A table of density of states near the Fermi level, mean nearest-neighbour distance and work function for films that contain niobium

For this part of the report we calculated the density of states near the Fermi level, mean nearest-neighbour distance and work function of 10 films that contain niobium using PBEsol in Quantum ESPRESSO 7.5, and the results are collected in the table.

```
crystal,crystal structure,film,DOS within 0.2 eV of the Fermi level (states/eV per atom),mean nearest-neighbour distance (Å),work function (eV)
TaNbW2Mo2(010),Amm2,9.0 Å,0.724,2.702,4.687
NbW4(110),I4/mmm,6.7 Å,0.967,2.676,4.811
NbVS4(010),Cmmm,16.6 Å,0.613,2.303,5.438
ZrNb3N4(10-10),–,"10 Å, Zr at the surface",0.358,2.166,3.519
ZrHfNbN3(010),Imm2,6.7 Å,0.359,2.160,2.455
TaNb2N3(11-20),–,"9 Å, Ta at the surface",0.555,2.136,4.544
Nb4N3(100),I4/mmm,10.9 Å,0.446,2.113,3.289
Zr2Ti2NbN5(100),C2/m,17.9 Å,0.392,2.091,3.719
NbVC(11-20),P3m1,4.5 Å,0.891,2.005,3.582
Ti2NbN3(10-10),P-3m1,5.2 Å,0.613,1.958,4.138
```

Most of the time, the crystals whose work function is larger are also the ones whose density of states near the Fermi level is higher. TaNb2N3(11-20) and NbVC(11-20) depart from this pattern. The work function is larger for TaNb2N3(11-20) (4.544 eV) than for NbVC(11-20) (3.582 eV), yet the density of states near the Fermi level of TaNb2N3(11-20), at 0.555 states/eV per atom, is lower than the 0.891 states/eV per atom found for NbVC(11-20). For the 6 crystals in the table that contain nitrogen, the mean density of states near the Fermi level comes to 0.454 states/eV per atom. For all the others it is 0.799 states/eV per atom.